# Table of maximum shift of a host atom, outward shift of the neighbours and density of states near the Fermi level for point defects in crystals that contain silicon

The table lists maximum shift of a host atom, outward shift of the neighbours and density of states near the Fermi level for 12 point defects in crystals that contain silicon, all calculated at the LDA level with CP2K.

| crystal | crystal structure | defect | max. shift of a host atom (Å) | mean outward shift of neighbours (Å) | DOS within 0.4 eV of the Fermi level (states/eV per atom) |
|---|---|---|---|---|---|
| SiGe2Sn | P3m1 | Si-on-Ge antisite (site 4 of 4), cell of 32 atoms | 0.04 | −0.03 | 0.15 |
| Si2GeC | P6_3mc | Si-on-C antisite, cell of 32 atoms | 0.37 | 0.26 | 0.16 |
| Si4Ge3Sn | P3m1 | Ge vacancy (next to 4 Si), cell of 31 atoms | 0.35 | −0.14 | 0.18 |
| Si3Ge4Sn | P3m1 | Ge vacancy (next to 1 Ge and 3 Sn), cell of 31 atoms | 0.37 | −0.36 | 0.19 |
| Si2C | P3m1 | C-on-Si antisite (next to 4 C), cell of 24 atoms | 0.23 | −0.22 | 0.22 |
| Si5Ge3SnC3 | Cm | Ge vacancy (site 2 of 3), cell of 23 atoms | 1.79 | −0.50 | 0.22 |
| SiGe5Sn2 | R3m | Ge vacancy (site 1 of 5), cell of 31 atoms | 1.98 | −0.54 | 0.22 |
| CoNiSi4 | R-3m | Ni vacancy, cell of 23 atoms | 0.08 | −0.06 | 0.26 |
| CoNi3Si8 | Pm-3m | Si-on-Ni antisite, cell of 24 atoms | 0.08 | 0.08 | 0.27 |
| CoSi2 | fluorite | Co vacancy, cell of 23 atoms | 0.02 | −0.02 | 0.33 |
| Si3Ge | R-3m | Si-on-Ge antisite, cell of 32 atoms | 0.10 | −0.08 | 0.46 |
| Zr4Co7Si6 | Im-3m | Zr vacancy, cell of 33 atoms | 0.16 | −0.08 | 0.49 |

Sorting by maximum shift of a host atom puts the crystals roughly, but not strictly, in order of falling outward shift of the neighbours. Compare the Si-on-C antisite in Si2GeC with the Si-on-Ge antisite in Si3Ge. The maximum shift of a host atom of the Si-on-C antisite in Si2GeC is 0.37 Å, that of the Si-on-Ge antisite in Si3Ge 0.10 Å, and yet the outward shift of the neighbours of the Si-on-C antisite in Si2GeC (0.26 Å) is larger than that of the Si-on-Ge antisite in Si3Ge (−0.08 Å).